Below are SevenNet-l3i5 values of lattice parameter c and volume per atom for 15 crystals of space group Pmn2_1 that contain sulfur, all calculated with SevenNet.

```
crystal,c (Å),volume per atom (Å³)
La2SeSO,7.26,24.403
GaCd2AgS4,6.71,24.213
Zn2SeS,6.50,21.965
Cu2HgSiS4,6.30,19.714
CdCu2SiS4,6.27,19.544
MnCu2GeS4,6.24,19.268
MnCu2SiS4,6.18,18.621
CoSbS,5.83,17.222
FeTeS,5.76,16.970
Ca2Zr2SO5,5.74,14.886
Co2CS,5.00,11.055
HgSO4,4.99,13.693
CdSO4,4.90,13.125
CaSO4,4.89,13.651
CuSO4,4.88,12.705
```

In most cases, the larger the lattice parameter c, the larger the volume per atom. Compared with CaSO4, Co2CS has a larger lattice parameter c (5.00 Å versus 4.89 Å) and yet a smaller volume per atom (11.055 Å³ versus 13.651 Å³). The lattice parameter c is largest for La2SeSO, at 7.26 Å, and smallest for CuSO4, at 4.88 Å. The calculations say nothing about whether every one of these crystals can be made. Some are purely hypothetical.